Electron affinity, surface energy and ionisation energy for films with (11-20) faces that contain oxygen

These are my PBEsol results from the unnamed code for 12 films with (11-20) faces that contain oxygen, listing the electron affinity, surface energy and ionisation energy of each.

```json
[
  {"crystal": "TiAlBi2O6(11-20)", "crystal structure": "R-3", "film": "5.5 Å", "electron affinity (eV)": 3.5, "surface energy (J/m²)": 0.589, "ionisation energy (eV)": 3.59},
  {"crystal": "CaFeSO(11-20)", "crystal structure": "P6_3mc", "film": "7.5 Å", "electron affinity (eV)": 3.5, "surface energy (J/m²)": 0.647, "ionisation energy (eV)": 3.71},
  {"crystal": "InCuO2(11-20)", "crystal structure": "R3m", "film": "6.9 Å", "electron affinity (eV)": 4.6, "surface energy (J/m²)": 0.767, "ionisation energy (eV)": 4.66},
  {"crystal": "NaBiO3(11-20)", "crystal structure": "R-3", "film": "8.4 Å", "electron affinity (eV)": 5.9, "surface energy (J/m²)": 0.928, "ionisation energy (eV)": 6.88},
  {"crystal": "SrBiSbO6(11-20)", "crystal structure": "P312", "film": "5.4 Å", "electron affinity (eV)": 5.2, "surface energy (J/m²)": 0.975, "ionisation energy (eV)": 6.59},
  {"crystal": "Sr2ScBiO6(11-20)", "crystal structure": "R-3", "film": "5.8 Å", "electron affinity (eV)": 4.1, "surface energy (J/m²)": 1.027, "ionisation energy (eV)": 5.55},
  {"crystal": "La2O3(11-20)", "crystal structure": "P-3m1", "film": "9.8 Å", "electron affinity (eV)": 1.2, "surface energy (J/m²)": 1.098, "ionisation energy (eV)": 3.91},
  {"crystal": "MgZn3O4(11-20)", "crystal structure": "R3m", "film": "8.1 Å", "electron affinity (eV)": 4.2, "surface energy (J/m²)": 1.131, "ionisation energy (eV)": 5.72},
  {"crystal": "CaSnO3(11-20)", "crystal structure": "R-3", "film": "8.3 Å", "electron affinity (eV)": 4.2, "surface energy (J/m²)": 1.222, "ionisation energy (eV)": 6.34},
  {"crystal": "MgZnO2(11-20)", "crystal structure": "R3m", "film": "4.8 Å", "electron affinity (eV)": 3.5, "surface energy (J/m²)": 1.253, "ionisation energy (eV)": 5.53},
  {"crystal": "MgGaInO4(11-20)", "crystal structure": "R3m", "film": "5.0 Å", "electron affinity (eV)": 4.2, "surface energy (J/m²)": 1.265, "ionisation energy (eV)": 5.83},
  {"crystal": "LaLuY2O6(11-20)", "crystal structure": "P3m1", "film": "5.5 Å", "electron affinity (eV)": 1.4, "surface energy (J/m²)": 1.357, "ionisation energy (eV)": 4.07}
]
```

Crystals with a higher ionisation energy mostly have a larger electron affinity as well, though not in every case. One case that doesn't fit is Sr2ScBiO6(11-20) compared with InCuO2(11-20). The ionisation energy of Sr2ScBiO6(11-20) is 5.55 eV and that of InCuO2(11-20) is 4.66 eV, but the electron affinity of Sr2ScBiO6(11-20) (4.1 eV) is smaller than the 4.6 eV of InCuO2(11-20). A further case is La2O3(11-20) against TiAlBi2O6(11-20). Although La2O3(11-20) has the higher ionisation energy (3.91 eV vs. 3.59 eV), the electron affinity of La2O3(11-20) is smaller than that of TiAlBi2O6(11-20), 1.2 eV vs. 3.5 eV. Of all the entries, NaBiO3(11-20) comes out with the largest electron affinity (5.9 eV), while the smallest electron affinity belongs to La2O3(11-20) (1.2 eV).